### Mean nearest-neighbour distance and surface energy in films with (0001) faces

The table below lists 12 films with (0001) faces. For each crystal it gives the mean nearest-neighbour distance and surface energy. All values were calculated with PBEsol in CP2K 2026.2.

\begin{tabular}{lrrrr}
\hline
crystal & crystal structure & film & mean nearest-neighbour distance (Å) & surface energy (J/m²) \\
\hline
Ru(0001) & hcp & 4.3 Å & 2.514 & 2.942 \\
Ti(0001) & P6/mmm & 10.4 Å & 2.682 & 2.692 \\
TaGe2(0001) & P6\_222 & 9.0 Å & 2.615 & 1.955 \\
Hf(0001) & hcp & 10.0 Å & 2.966 & 1.934 \\
Al2O3(0001) & R-3c & 10.8 Å & 1.816 & 1.844 \\
GeO2(0001) & P3\_221 & 5.7 Å & 1.713 & 1.672 \\
LuAl3(0001) & P6\_3/mmc & 9.2 Å & 2.845 & 1.370 \\
Rh2S3(0001) & R-3c & 5.3 Å & 2.225 & 1.206 \\
Ga2O3(0001) & R-3c & 9.0 Å & 1.892 & 1.135 \\
AlN(0001) & P6\_3/mmc & 6.3 Å & 1.916 & 1.016 \\
In3Cd(0001) & P6\_3/mmc & 10.8 Å & 3.238 & 0.411 \\
Te(0001) & P3\_121 & 6.0 Å & 3.078 & 0.245 \\
\hline
\end{tabular}

Does the surface energy depend on the mean nearest-neighbour distance here? The table gives no clear sign of it. Which crystal has the highest surface energy? The answer is Ru(0001), with 2.942 J/m². The lowest surface energy is found for Te(0001), with 0.245 J/m².